For 16 crystals that contain antimony we calculated the density, volume per atom and formation energy with PBE+D3 in CP2K. The values are set out in the following table.

| crystal | structure | density (g/cm³) | volume per atom (Å³) | formation energy (eV/atom) |
|---|---|---|---|---|
| Sb2S3 | R-3m | 4.62 | 24.41 | -0.284 |
| Al4SbAs3 | P3m1 | 3.81 | 24.78 | -0.378 |
| BiSbS3 | R3m | 5.62 | 25.22 | -0.358 |
| Al3GaSb2As2 | R3m | 4.26 | 26.51 | -0.257 |
| Ga2SbAs | P-4m2 | 5.26 | 26.53 | -0.238 |
| Ca4SbBr2N | I-4m2 | 3.55 | 26.68 | -1.424 |
| MgSbSe3 | R-3 | 4.69 | 27.10 | -0.463 |
| Sb2Se3 | Pnnm | 5.81 | 27.47 | -0.197 |
| Al3Ga3Sb4As2 | Pc | 4.63 | 27.69 | -0.217 |
| Bi4Sb4Te3Se3S6 | Pm | 6.30 | 28.14 | -0.255 |
| Bi4Sb4Te5SeS6 | Pm | 6.40 | 28.94 | -0.224 |
| In4SbAs3 | P-43m | 5.42 | 30.86 | -0.206 |
| BiSbTe2Se | C2/m | 6.85 | 32.24 | -0.241 |
| BiSb3Te5Se | Cm | 6.59 | 32.52 | -0.190 |
| BiSb3Te6 | R3m | 6.64 | 33.50 | -0.157 |
| GaIn2Sb3 | C222_1 | 5.46 | 33.71 | -0.133 |

The largest volume per atom belongs to GaIn2Sb3 (33.71 Å³) and the smallest to Sb2S3 (24.41 Å³). Crystals whose volume per atom is larger mostly show a higher formation energy as well. Compare BiSbTe2Se with Sb2Se3: volume per atom 32.24 Å³ against 27.47 Å³, formation energy -0.241 eV/atom against -0.197 eV/atom. Here the larger volume per atom comes with a lower formation energy, contrary to the tendency.

Whether each of these crystals can actually be prepared is not shown by such calculations, and some of them are purely hypothetical.